# Density and volume per atom for a set of crystals of space group Amm2

This entry collects calculated values of the density and volume per atom for 17 crystals of space group Amm2. All calculations were carried out in VASP at the PBEsol level.

| crystal | density (g/cm³) | volume per atom (Å³) |
|---|---|---|
| Mg10GaAs | 2.540 | 21.125 |
| Al2B2PN3 | 3.122 | 9.879 |
| B4PN3 | 3.310 | 7.288 |
| MgSiAs2O8 | 4.026 | 11.349 |
| Ta3NbO10 | 5.460 | 17.285 |
| Zr3Ti3Al2Ni | 5.499 | 17.781 |
| Zr3HfSi8 | 5.776 | 16.217 |
| Ag2HgSnTe4 | 6.580 | 32.981 |
| Ni3PdSi4 | 6.826 | 12.006 |
| Al2CuRu | 6.937 | 13.081 |
| Ni4Si3Ge | 6.941 | 11.712 |
| Lu2AlGaB8 | 7.524 | 9.805 |
| NaHf2BiO6 | 8.254 | 13.780 |
| Hf2NbSnO8 | 8.687 | 11.097 |
| Fe3Co4Ni | 8.969 | 10.691 |
| ZrHf6TiO16 | 9.416 | 10.772 |
| PdRu5SiGe2 | 10.374 | 13.963 |

For this set of crystals, knowing the volume per atom gives little indication of the density. The density equals the mean atomic mass divided by the volume per atom. With the mass in u and the volume in Å³, multiplying by 1.6605 gives the density in g/cm³. Although the volume per atom of Al2B2PN3 (9.879 Å³) is close to that of Lu2AlGaB8 (9.805 Å³), their density values, 3.122 g/cm³ and 7.524 g/cm³, are distinctly different.